Entries: 14 crystals of space group P-43m. Columns: density and mean nearest-neighbour distance, as calculated with LDA in ABINIT 10.8.3. Unlike the other columns, the mean atomic mass needs no calculation: the formula fixes it.

| crystal | density (g/cm³) | mean atomic mass (u) | mean nearest-neighbour distance (Å) |
|---|---|---|---|
| Li4AlGa3C4 | 4.503 | 26.00 | 2.10 |
| SiC7 | 3.484 | 14.02 | 1.62 |
| GaIn3Sb4 | 5.850 | 112.65 | 2.70 |
| Li4Al3GaC4 | 3.309 | 18.87 | 2.09 |
| Ga4SbAs3 | 5.558 | 78.18 | 2.46 |
| Zn3CdSe4 | 5.667 | 78.05 | 2.44 |
| Ga3AlN4 | 5.606 | 36.52 | 1.90 |
| In3BSb4 | 6.067 | 105.29 | 2.50 |
| Si5C3 | 3.004 | 22.06 | 1.97 |
| Ga3InP4 | 4.477 | 55.99 | 2.37 |
| AlIn3Sb4 | 5.547 | 107.31 | 2.71 |
| ZnCd3Se4 | 5.819 | 89.81 | 2.49 |
| GaIn3P4 | 4.792 | 67.26 | 2.42 |
| Zn4Te3O | 6.183 | 82.54 | 2.24 |

Where the mean atomic mass is higher, the mean nearest-neighbour distance is larger in most cases. Ga3AlN4 and Li4Al3GaC4 run against this: Ga3AlN4 has the higher mean atomic mass (36.52 u against 18.87 u), yet its mean nearest-neighbour distance is smaller, 1.90 Å against 2.09 Å.